For 10 films that contain aluminium, the electron affinity and band gap were calculated with r2SCAN+D3(BJ)-ATM in the unnamed code. The values are given below.

```json
[
  {"crystal": "YSc4AlN6(110)", "crystal structure": "–", "film": "9 Å, Al at the surface", "electron affinity (eV)": 3.42, "band gap (eV)": 0.677},
  {"crystal": "AlInSbAs(11-20)", "crystal structure": "P3m1", "film": "19.7 Å", "electron affinity (eV)": 4.16, "band gap (eV)": 0.859},
  {"crystal": "AlGaCu2O4(11-20)", "crystal structure": "P-3m1", "film": "7.4 Å", "electron affinity (eV)": 3.42, "band gap (eV)": 1.246},
  {"crystal": "AlCuSe2(110)", "crystal structure": "I-42d", "film": "10.0 Å", "electron affinity (eV)": 4.00, "band gap (eV)": 1.479},
  {"crystal": "AlGaInP3(11-20)", "crystal structure": "P3m1", "film": "7.9 Å", "electron affinity (eV)": 4.02, "band gap (eV)": 1.657},
  {"crystal": "Al6As5P(10-10)", "crystal structure": "P31m", "film": "18.1 Å", "electron affinity (eV)": 3.71, "band gap (eV)": 1.919},
  {"crystal": "AlGa3As2P2(010)", "crystal structure": "Cm", "film": "3.9 Å", "electron affinity (eV)": 3.65, "band gap (eV)": 2.081},
  {"crystal": "AlGa4InN6(010)", "crystal structure": "Cm", "film": "14.7 Å", "electron affinity (eV)": 4.09, "band gap (eV)": 2.123},
  {"crystal": "ZnAlPS(11-20)", "crystal structure": "R3m", "film": "9.6 Å", "electron affinity (eV)": 3.93, "band gap (eV)": 2.138},
  {"crystal": "Al2O3(100)", "crystal structure": "C2/m", "film": "11.6 Å", "electron affinity (eV)": 1.91, "band gap (eV)": 5.322}
]
```

The largest band gap in the table is found for Al2O3(100) (5.322 eV), the smallest for YSc4AlN6(110) (0.677 eV). In this set, the band gap and the electron affinity appear unrelated.